Calculated density of states near the Fermi level, work function and maximum atomic spin moment of films with (111) faces

This table gives 6 films with (111) faces and their density of states near the Fermi level, work function and maximum atomic spin moment. All values come from PW91 calculations run in GPAW 26.7.0. Before the calculations, all structures were relaxed with PBE.

\begin{tabular}{lrrrr}
\hline
crystal & film & DOS within 0.2 eV of the Fermi level (states/eV per atom) & work function (eV) & max. spin moment of an atom (μB) \\
\hline
Fe4Ag(111) & 8 Å, Ag at the surface & 0.9 & 4.204 & 2.6 \\
Fe4Ni(111) & 8 Å, Ni at the surface & 1.0 & 4.478 & 2.7 \\
Co5Pt2(111) & 14 Å, Pt at the surface & 1.0 & 5.301 & 1.8 \\
Co(111) & 14 Å, Co at the surface & 1.1 & 5.064 & 1.8 \\
Fe(111) & 8 Å, Fe at the surface & 1.2 & 3.921 & 2.7 \\
MnFe4(111) & 8 Å, Mn at the surface & 1.4 & 3.734 & 3.8 \\
\hline
\end{tabular}

Most crystals with a larger maximum atomic spin moment show a smaller work function. Fe4Ni(111) and Fe4Ag(111) are an exception. Fe4Ni(111) has the larger maximum atomic spin moment (2.7 μB against 2.6 μB). Yet its work function is larger, at 4.478 eV against 4.204 eV. The work function ranges from 3.734 eV for MnFe4(111) to 5.301 eV for Co5Pt2(111).